# Crystals that contain silicon and their calculated Poisson's ratio and shear modulus

The following table reports the Poisson's ratio and shear modulus of 16 crystals that contain silicon. All values were computed at the PET-MAD-S 1.6 level with UPET 0.3.1.

```
crystal,structure,Poisson's ratio,shear modulus (GPa)
Si4GeC5,Cm,0.169,171
Si2CN,R-3m,0.231,148
NbSi4C5,R3m,0.236,131
Hf6AlSiC4,P-6m2,0.208,115
Ti4AlSiN2,P-6m2,0.201,115
ZrRuSi2,Pmc2_1,0.261,84
ZrTi3Si3Ge,Pm,0.241,83
Si4GePbN8,Pm,0.295,79
Si3Ge2C,Cmc2_1,0.219,76
Si11Ge,Cm,0.237,55
Zr3HfSi4C8,Cm,0.360,52
ThCu2Si2,P4/nmm,0.340,42
Si3As3N,P6_3/m,0.289,38
Si4Ge3Sn2Pb,Pm,0.273,32
Ba3SrSi8,R32,0.256,31
SiPb3,R3m,0.343,13
```

In general, a higher Poisson's ratio is accompanied by a lower shear modulus. One departure from the trend involves Si4GePbN8 and Ba3SrSi8: Si4GePbN8 has the higher Poisson's ratio of the two (0.295 versus 0.256) but the higher shear modulus (79 GPa versus 31 GPa). Separating the 6 crystals that contain carbon from the others gives mean values of the shear modulus of 116 GPa and 57 GPa, respectively. Comparable values of the Poisson's ratio (0.236 for NbSi4C5, 0.237 for Si11Ge) are accompanied by distinctly different values of the shear modulus (131 GPa and 55 GPa). Of all entries, Si4GeC5 shows the highest shear modulus, 171 GPa, and SiPb3 the lowest, 13 GPa.